This table contains calculated values of the Fermi velocity and density of states near the Fermi level for 7 crystals that contain ruthenium. The calculations were made with WC in Elk 10.4.9. Prior to these calculations, the structures had been relaxed with r2SCAN. The mean atomic mass is not a calculated result but follows from the formula.

```
crystal,structure,mean Fermi velocity (×10⁵ m/s),DOS within 0.2 eV of the Fermi level (states/eV per atom),mean atomic mass (u)
VRu,CsCl type,2.996,1.67,76.01
NiCuRu,Imm2,2.048,1.52,74.44
Ru3W,R-3m,3.156,1.49,121.76
TaCoIrRu,Pmmm,3.781,0.90,133.29
TiTaRhRu,P4mm,3.684,0.82,108.20
TaAlRhRu,P4mm,4.346,0.59,102.98
TaCuRhRu,P4mm,3.800,0.45,112.12
```

TaAlRhRu has the highest Fermi velocity of the table, 4.346 ×10⁵ m/s, and NiCuRu the lowest, 2.048 ×10⁵ m/s. Where the density of states near the Fermi level is higher, the Fermi velocity is usually lower. VRu does not follow this tendency. Compared with NiCuRu, it has the higher density of states near the Fermi level (1.67 states/eV per atom against 1.52 states/eV per atom), but the higher Fermi velocity (2.996 ×10⁵ m/s against 2.048 ×10⁵ m/s). Crystals that contain tantalum, 4 in number, have a mean Fermi velocity of 3.903 ×10⁵ m/s. For the others the mean is 2.733 ×10⁵ m/s.